The table below gives the defect formation energy and density of states near the Fermi level for 8 point defects in crystals that contain selenium, all of them calculated with r2SCAN+D3(BJ) in VASP.

```
crystal     crystal structure                                               defect  defect formation energy (eV)  DOS within 0.4 eV of the Fermi level (states/eV per atom)
Ta2Mo2Se7S               P3m1           Mo vacancy (site 1 of 2), cell of 35 atoms                           5.7                                                       0.58
NbSe2                P6_3/mmc                    Se interstitial, cell of 25 atoms                           3.2                                                       0.46
W2Te3Se                    Pm            W vacancy (site 3 of 4), cell of 23 atoms                           2.0                                                       0.38
Pt2TeSe2S                P3m1  Pt vacancy (next to 3 S and 3 Te), cell of 23 atoms                           3.0                                                       0.37
Hf5Te3Se7                P3m1           Se vacancy (site 7 of 7), cell of 59 atoms                           4.4                                                       0.22
TiSe2               CdI2 type                     F interstitial, cell of 28 atoms                          −1.3                                                       0.20
PtSeS                    P3m1                    Se interstitial, cell of 37 atoms                           1.5                                                       0.17
Hf2TeSe2S                  Pm     S-on-Se antisite (site 2 of 2), cell of 24 atoms                          −0.5                                                       0.05
```

I observe a general tendency for the density of states near the Fermi level to be higher in crystals whose defect formation energy is higher, with some exceptions. The trend breaks down for the Se vacancy in Hf5Te3Se7 relative to the W vacancy in W2Te3Se. Its defect formation energy is higher, at 4.4 eV against 2.0 eV, but its density of states near the Fermi level is lower, at 0.22 states/eV per atom against 0.38 states/eV per atom. The calculated defect formation energy is lowest for the F interstitial in TiSe2, with −1.3 eV, and highest for the Mo vacancy in Ta2Mo2Se7S, with 5.7 eV.